For 9 films that contain selenium, the electron affinity, mean nearest-neighbour distance and minimum direct gap were calculated with PBEsol using the unnamed code, and the table gives the results.

\begin{tabular}{lrrrrr}
\hline
crystal & crystal structure & film & electron affinity (eV) & mean nearest-neighbour distance (Å) & minimum direct gap (eV) \\
\hline
Hg5Te3Se2(110) & – & 12 Å, Se at the surface & 4.86 & 2.7052 & 0.2 \\
Hg2TeSe(11-20) & P3m1 & 6.7 Å & 4.28 & 2.6480 & 1.1 \\
CdHg4Te4Se(11-20) & R3m & 6.8 Å & 4.20 & 2.7237 & 0.8 \\
Ga2HgSe2(010) & – & 9 Å, Se at the surface & 4.17 & 2.5376 & 0.8 \\
Zn4CdTeSe4(010) & Imm2 & 8.2 Å & 3.91 & 2.4446 & 1.1 \\
Pb5Te2Se2S(010) & R3m & 8.8 Å & 3.78 & 2.8567 & 1.0 \\
MgZnSe2(11-20) & – & 8 Å, Se at the surface & 3.72 & 2.4317 & 2.3 \\
Pb3SeS2(010) & Immm & 6.0 Å & 3.05 & 2.7092 & 1.4 \\
ThSeO(100) & P4/nmm & 6.0 Å & 2.82 & 2.5000 & 1.9 \\
\hline
\end{tabular}

Where the electron affinity is larger, the minimum direct gap is usually smaller. Hg2TeSe(11-20) and Ga2HgSe2(010) run against this tendency: Hg2TeSe(11-20) has the larger electron affinity (4.28 eV against 4.17 eV), yet its minimum direct gap is larger, 1.1 eV against 0.8 eV.